### A table of band gaps for crystals that contain yttrium

This table brings together 12 crystals that contain yttrium and their band gaps. The numbers come from LDA calculations run in GPAW. The crystal structures had been relaxed beforehand with r2SCAN. Unlike the other columns, the mean atomic mass needs no calculation: it comes straight from the formula.

```
crystal,structure,mean atomic mass (u),band gap (eV)
YPO4,I4_1/amd,30.6,5.78
YAlO3,P6_3/mmc,32.8,3.57
YOF,R-3m,41.3,4.88
YGaO3,R3c,41.3,3.78
YGaO3,Pnma,41.3,3.89
YScGa4N6,Cm,41.4,2.69
YAlP2,P3m1,44.5,1.23
Y2AlSi2,Immm,52.2,0.00
YTaO4,P-4m2,55.6,2.27
YScIn4N6,Cm,56.4,1.27
KYBr2Cl2,R3m,59.8,3.88
Y5Ga3,P6_3/mcm,81.7,0.00
```

The 6 crystals that contain oxygen have a mean band gap of 4.03 eV. The others average 1.51 eV. As a rule of thumb, the mean atomic mass tends to be lower where the band gap is larger. There are exceptions. Not all crystals follow this pattern. The band gap is larger for KYBr2Cl2 (3.88 eV) than for YAlP2 (1.23 eV), whereas the mean atomic mass of KYBr2Cl2 (59.8 u) is higher than that of YAlP2 (44.5 u).